The 17 crystals of space group Pm-3m in the table below are compared by their volume per atom and formation energy. Every entry is a calculated value, obtained with LDA as implemented in GPAW 26.7.0.

```
crystal	volume per atom (Å³)	formation energy (eV/atom)
NbV3C4	9.21	-0.486
AlFe3H	9.27	-0.252
HfNb3CN3	10.58	-1.427
Ta3NbC4	10.73	-0.689
TaNb3C4	10.75	-0.673
Mn3InC	11.15	0.001
Hf4BC3	12.30	-0.853
Zr4PN3	13.10	-1.680
SrCd3O4	13.34	-1.666
YRh3C	13.77	-0.518
Ta4P3C	14.34	-0.311
HfAg3C	15.32	0.872
Ti3NiSi8	15.82	-0.185
Y4PS3	20.19	-2.204
Y4O	22.31	-1.283
MgPb3Se4	25.96	-0.636
Ba3PbO	31.01	-1.548
```

Within this set, formation energy and volume per atom vary without an evident link. Those 3 crystals that contain oxygen average -1.499 eV/atom in formation energy, while the remaining ones average -0.646 eV/atom.

As a rule, LDA slightly underestimates volumes, which leads to densities a little above the measured values.